# Calculated minimum direct gap, electron affinity and mean nearest-neighbour distance of films with (110) faces

For this exercise we took 10 films with (110) faces and calculated their minimum direct gap, electron affinity and mean nearest-neighbour distance with PBEsol, using the unnamed code. The results are in the table.

| crystal | crystal structure | film | minimum direct gap (eV) | electron affinity (eV) | mean nearest-neighbour distance (Å) |
|---|---|---|---|---|---|
| Be5Sn5Sb4P6(110) | – | 10 Å, Sb at the surface | 0.6 | 4.21 | 2.28 |
| MgHgTe2(110) | I-42d | 13.7 Å | 1.3 | 4.09 | 2.76 |
| PbSe(110) | rock salt | 17.5 Å | 0.6 | 4.06 | 2.91 |
| Mg5Zn5Te6S4(110) | – | 11 Å, S at the surface | 1.5 | 3.95 | 2.48 |
| CdTe(110) | – | 9 Å, Te at the surface | 1.4 | 3.85 | 2.76 |
| ZnTe(110) | zinc blende | 13.0 Å | 1.7 | 3.48 | 2.59 |
| Ba2YNbO6(110) | Fm-3m | 11.9 Å | 2.6 | 2.61 | 2.14 |
| HfO2(110) | – | 11 Å, O at the surface | 4.0 | 1.81 | 2.04 |
| BeO(110) | P4_2/mnm | 14.7 Å | 5.5 | 1.69 | 1.59 |
| K2O(110) | antifluorite | 9.0 Å | 1.2 | 1.31 | 2.63 |

We split the table into two groups. The 4 crystals that contain oxygen had a mean minimum direct gap of 3.3 eV, and the rest had a mean of 1.2 eV. Next we compared the minimum direct gap with the mean nearest-neighbour distance. Crystals with a larger minimum direct gap mostly had a smaller mean nearest-neighbour distance, though not in every case. The trend breaks for CdTe(110) and Be5Sn5Sb4P6(110). Although the minimum direct gap of CdTe(110) is larger (1.4 eV, compared with 0.6 eV for Be5Sn5Sb4P6(110)), the mean nearest-neighbour distance of CdTe(110) is larger (2.76 Å, compared with 2.28 Å).